## Table of change in volume per atom and distance to the site's neighbours for point defects in crystals that contain silver

Table 1 lists the change in volume per atom and distance to the site's neighbours of 7 point defects in crystals that contain silver. I calculated all values with r2SCAN+D3(BJ) in VASP 6.6.1.

```
crystal   crystal structure                                           defect  change in volume (%)  mean distance to neighbours (Å)
Ag5Pb2O6              P-31m                                           25% As                -3.361                            1.862
ScAgP2S6              P-31c                       Ca-doped, cell of 40 atoms                 1.208                            2.802
Cu3Ag                P4/mmm  16.7% Au, −2% biaxial strain in the (001) plane                 6.187                            2.663
AgIO4                 I-42m                        S-doped, cell of 24 atoms                -5.126                            1.486
AgNO2                  Imm2                       Cd-doped, cell of 32 atoms                -1.784                            2.384
Ag                      hcp                                         6.25% In                 1.204                            2.911
AgBiSCl2               Cmcm                       Zr-doped, cell of 30 atoms                -1.741                            2.712
```

The change in volume per atom ranges from -5.126 % for S-doped AgIO4 to 6.187 % for Cu3Ag with 16.7% Au. I observe a general tendency for the change in volume per atom to be larger in crystals whose distance to the site's neighbours is larger, with some exceptions. I find a departure from this tendency in Ag with 6.25% In and Cu3Ag with 16.7% Au. The distance to the site's neighbours is 2.911 Å for Ag with 6.25% In and 2.663 Å for Cu3Ag with 16.7% Au, so it is larger for Ag with 6.25% In, yet the change in volume per atom of Ag with 6.25% In, 1.204 %, is smaller than the 6.187 % of Cu3Ag with 16.7% Au. I find a clear difference in change in volume per atom between Cu3Ag with 16.7% Au and Zr-doped AgBiSCl2, 6.187 % against -1.741 %, even though their distances to the site's neighbours are close at 2.663 Å and 2.712 Å.